### Table of maximum zone-centre phonon frequency without LO shift, c-axis Drude plasma energy and product of resistivity and mean free path for crystals of space group P3m1

This table covers 14 crystals of space group P3m1. Its columns hold the maximum zone-centre phonon frequency without LO shift, c-axis Drude plasma energy and product of resistivity and mean free path, which we obtain from PBEsol calculations in VASP.

| crystal | max. phonon at Γ, no LO shift (cm⁻¹) | c-axis Drude plasma energy (eV) | resistivity × mean free path (×10⁻¹⁶ Ω m²) |
|---|---|---|---|
| AlWN2 | 770.6 | 3.888 | 11.85 |
| AlWCN | 761.3 | 3.064 | 23.04 |
| VWCN | 730.6 | 2.006 | 32.11 |
| Al3PN2 | 701.3 | 2.474 | 32.33 |
| NbWC | 668.8 | 6.084 | 10.61 |
| ZrHf2C2N | 655.8 | 4.479 | 15.36 |
| VMoSiC | 652.5 | 3.511 | 11.55 |
| TiCrN | 641.9 | 3.994 | 12.61 |
| NbMoSiC | 636.0 | 3.766 | 11.97 |
| TiNbC | 633.3 | 3.987 | 8.51 |
| TiNbN | 570.6 | 2.747 | 29.03 |
| NiIr2Ru | 267.3 | 6.221 | 5.36 |
| AgRh2Ru | 260.7 | 4.345 | 6.38 |
| Cu2AgRu | 245.8 | 5.103 | 7.02 |

The product of resistivity and mean free path is largest for Al3PN2 and smallest for NiIr2Ru: 32.33 ×10⁻¹⁶ Ω m² against 5.36 ×10⁻¹⁶ Ω m². Crystals with a larger product of resistivity and mean free path mostly have a lower c-axis Drude plasma energy. Compare ZrHf2C2N and VMoSiC. The product of resistivity and mean free path of ZrHf2C2N is larger, 15.36 ×10⁻¹⁶ Ω m² against 11.55 ×10⁻¹⁶ Ω m², but its c-axis Drude plasma energy is higher: 4.479 eV against 3.511 eV. We find a further counterexample in NbWC and AgRh2Ru. The product of resistivity and mean free path of NbWC is larger (10.61 ×10⁻¹⁶ Ω m² compared with 6.38 ×10⁻¹⁶ Ω m²), but the c-axis Drude plasma energy of NbWC is higher than that of AgRh2Ru, at 6.084 eV against 4.345 eV. The mean product of resistivity and mean free path comes to 22.33 ×10⁻¹⁶ Ω m² for the 7 crystals that contain nitrogen, against 8.77 ×10⁻¹⁶ Ω m² for the rest.